**Net spin moments per atom for a set of crystals that contain nickel**

Here are the net spin moments per atom I calculated for 18 crystals that contain nickel, using PW91 as implemented in FLEUR. Before these calculations, the structures were relaxed with PBE. The column with the mean atomic mass needs no calculation, as it is fixed by the formula. It is worth remembering that some of these crystals exist only on paper, and calculations of this kind don't show whether all of them can be made.

<table>
<tr><th>crystal</th><th>net moment per atom (μB)</th><th>mean atomic mass (u)</th></tr>
<tr><td>V8CoNi3 (Pm-3m)</td><td>0.00</td><td>53.5</td></tr>
<tr><td>Al2CoNi (P4/mmm)</td><td>0.13</td><td>42.9</td></tr>
<tr><td>CoNi3W8 (Pm-3m)</td><td>0.18</td><td>142.1</td></tr>
<tr><td>NiAgO2 (P6_3/mmc)</td><td>0.23</td><td>49.6</td></tr>
<tr><td>Ni3Pd (Cmmm)</td><td>0.59</td><td>70.6</td></tr>
<tr><td>MnAlInNi (P4mm)</td><td>0.65</td><td>63.9</td></tr>
<tr><td>Co3Ni2W2 (I4mm)</td><td>0.72</td><td>94.6</td></tr>
<tr><td>MnIn2Ni (P4/mmm)</td><td>0.80</td><td>85.8</td></tr>
<tr><td>MnCoNi3Pd3 (Pmm2)</td><td>1.09</td><td>76.2</td></tr>
<tr><td>MnFeNi6 (P4/mmm)</td><td>1.25</td><td>57.9</td></tr>
<tr><td>FeCoNiPd (Pmmm)</td><td>1.41</td><td>70.0</td></tr>
<tr><td>FeNiO2 (Fd-3m)</td><td>1.50</td><td>36.6</td></tr>
<tr><td>MnFeNiCu (Pmmm)</td><td>1.56</td><td>58.3</td></tr>
<tr><td>Fe2Co3Ni2 (I4mm)</td><td>1.59</td><td>58.0</td></tr>
<tr><td>FeNi (P4/mmm)</td><td>1.63</td><td>57.3</td></tr>
<tr><td>MnFe4CoNi2 (P4/mmm)</td><td>1.97</td><td>56.8</td></tr>
<tr><td>MnFeCoNi (Pmmm)</td><td>2.17</td><td>57.1</td></tr>
<tr><td>Fe5Ni (Cmmm)</td><td>2.27</td><td>56.3</td></tr>
</table>

I looked for a link between the net spin moment per atom and the mean atomic mass, but within this table there is none that stands out. If you separate out the 9 crystals that contain iron, their mean net spin moment per atom is 1.71 μB, against 0.49 μB for the remaining ones.